Band gap and effective hole mass of crystals of space group R3m: calculated values

Below are the band gap and effective hole mass of 11 crystals of space group R3m, all calculated with LDA (VWN) using FLEUR. The geometries come from a prior relaxation carried out with PBEsol.

```
crystal     band gap (eV)  hole mass (mₑ)
MgZnSe2              1.44           0.293
CdPb3Se2S2           0.38           0.246
CdPbSeS              0.44           0.417
ScAl2InN4            1.47           0.700
SrZrO3               3.43           1.320
MgTiO3               2.17           1.466
ScInN2               1.30           0.929
AlBiO3               2.45           1.391
Al2AsP               1.28           0.272
Y2ScInN4             0.76           0.424
ZrSiC2               0.93           0.751
```

The effective hole mass is largest for MgTiO3 (1.466 mₑ) and smallest for CdPb3Se2S2 (0.246 mₑ). The band gap and the effective hole mass tend to move together in this set: crystals with a larger band gap usually have a larger effective hole mass. An exception to this is MgZnSe2. Its band gap (1.44 eV) is larger than that of ZrSiC2 (0.93 eV), yet its effective hole mass (0.293 mₑ) is smaller than the 0.751 mₑ of ZrSiC2. I split the table into the 3 crystals that contain oxygen and the others. The mean effective hole mass is 1.392 mₑ in the first group and 0.504 mₑ in the second.